For 6 crystals of three elements, the table gives the electron mean free path at 300 K, maximum zone-centre phonon frequency without LO shift and basal-plane Drude plasma energy. The calculations used PBEsol as implemented in the unnamed plane-wave code.

```
crystal   structure  electron mean free path at 300 K (nm)  max. phonon at Γ, no LO shift (cm⁻¹)  basal-plane Drude plasma energy (eV)
AlCo2Ge2      P-3m1                                   14.4                                359.09                                 4.293
Al3NiPt        P3m1                                   28.9                                385.47                                 5.757
CoNiSi4      P4/mmm                                   21.9                                432.63                                 5.771
TiMoN        I4_1md                                    1.6                                637.70                                 3.509
Ta3MoC2        P3m1                                   11.0                                672.66                                 4.032
TiMoC        I4_1md                                    2.2                                712.81                                 3.286
```

The electron mean free path at 300 K is longest for Al3NiPt and shortest for TiMoN. In general, a higher basal-plane Drude plasma energy goes with a longer electron mean free path at 300 K, with some exceptions. The tendency does not hold for CoNiSi4 and Al3NiPt. Although the basal-plane Drude plasma energy of CoNiSi4 is higher (5.771 eV against 5.757 eV), its electron mean free path at 300 K is shorter (21.9 nm against 28.9 nm). The mean electron mean free path at 300 K is 4.9 nm over the 3 crystals that contain molybdenum and 21.7 nm over the remaining ones.